Calculated distance to the site's neighbours, gap between filled and empty levels and change in volume per atom of vanadium-doped crystals that contain phosphorus

I have now computed distance to the site's neighbours, gap between filled and empty levels and change in volume per atom for 6 vanadium-doped crystals that contain phosphorus with r2SCAN, running VASP, and the results are collected in the following table.

```
crystal,crystal structure,defect,mean distance to neighbours (Å),gap between filled and empty levels (eV),change in volume (%)
ZnSnP2,I-42d,"V-doped, cell of 32 atoms",2.34,0.1,-1.47
NbPO5,P4/nmm,"V-doped, cell of 28 atoms",1.84,2.0,-1.46
NbP2,C2/m,"V-doped, cell of 36 atoms",2.53,0.0,-1.19
TaP,I4_1md,"V-doped, cell of 36 atoms",2.48,0.0,-0.70
TiPN3,Amm2,"V-doped, cell of 30 atoms",1.94,0.7,-0.56
BPO4,I-4,"V-doped, cell of 30 atoms",1.71,3.8,4.67
```

On the whole, a smaller distance to the site's neighbours is mostly found in the crystals whose gap between filled and empty levels is larger.